Volume per atom and density across crystals of space group P4mm

Computed with optB86b-vdW (VASP): volume per atom and density for 10 crystals of space group P4mm. The mean atomic mass needs no calculation, just the formula.

```
crystal,volume per atom (Å³),density (g/cm³),mean atomic mass (u)
Cu2AgPt,13.946,12.8,107.5
AlCoCuW,12.746,10.9,83.3
Ru4GeB,13.194,10.2,81.3
NiCu2Ag,12.755,9.6,73.4
Hf2Ge2PI,19.961,9.2,110.0
SnPbO3,13.940,8.9,74.8
Hf2Si2PI,19.344,8.2,95.2
PbZrO3,14.620,7.9,69.3
Cd4TeSeS2,23.832,6.3,90.0
KNaAl2Ge2,23.759,3.0,43.6
```

Where the volume per atom is larger, the density is mostly lower. An exception: Cu2AgPt has a larger volume per atom than NiCu2Ag (13.946 Å³, 12.755 Å³), and still its density is higher (12.8 g/cm³, 9.6 g/cm³). Density is mean atomic mass over volume per atom. For Cu2AgPt the mass is 107.5 u, for NiCu2Ag it is 73.4 u, and that difference is large enough to make Cu2AgPt denser despite its larger volume per atom.